The following table gathers calculated values of the minimum direct gap, electron affinity and ionisation energy for 8 films that contain gallium. All of them come from BLYP calculations carried out in SIESTA. The crystal structures had been relaxed beforehand with PBEsol.

\begin{tabular}{lrrrrr}
\hline
crystal & crystal structure & film & minimum direct gap (eV) & electron affinity (eV) & ionisation energy (eV) \\
\hline
NbGaO4(100) & I-4m2 & 3.8 Å & 4.04 & 3.73 & 7.6 \\
Ga2O3(0001) & R-3c & 6.7 Å & 3.23 & 3.81 & 7.0 \\
AlGaO3(0001) & R-3 & 17.7 Å & 3.90 & 2.57 & 6.5 \\
GaInAs2(11-20) & P3m1 & 6.2 Å & 1.32 & 4.00 & 4.9 \\
GaCuO2(100) & Pna2\_1 & 13.3 Å & 0.39 & 4.64 & 4.9 \\
GaAlAs2(11-20) & R3m & 16.0 Å & 1.22 & 3.67 & 4.8 \\
Ga3SbAsP(11-20) & P3m1 & 6.1 Å & 0.46 & 4.25 & 4.6 \\
Ga3SbAs2(010) & Cc & 7.1 Å & 1.10 & 3.46 & 4.4 \\
\hline
\end{tabular}

The minimum direct gap spans a range from 0.39 eV for GaCuO2(100) to 4.04 eV for NbGaO4(100). Crystals with a larger minimum direct gap mostly show a higher ionisation energy too, even if a few do not follow this pattern. The tendency breaks down for Ga3SbAs2(010) and GaCuO2(100): Ga3SbAs2(010) has the larger minimum direct gap of the two (1.10 eV against 0.39 eV), yet its ionisation energy (4.4 eV) is lower than that of GaCuO2(100) (4.9 eV).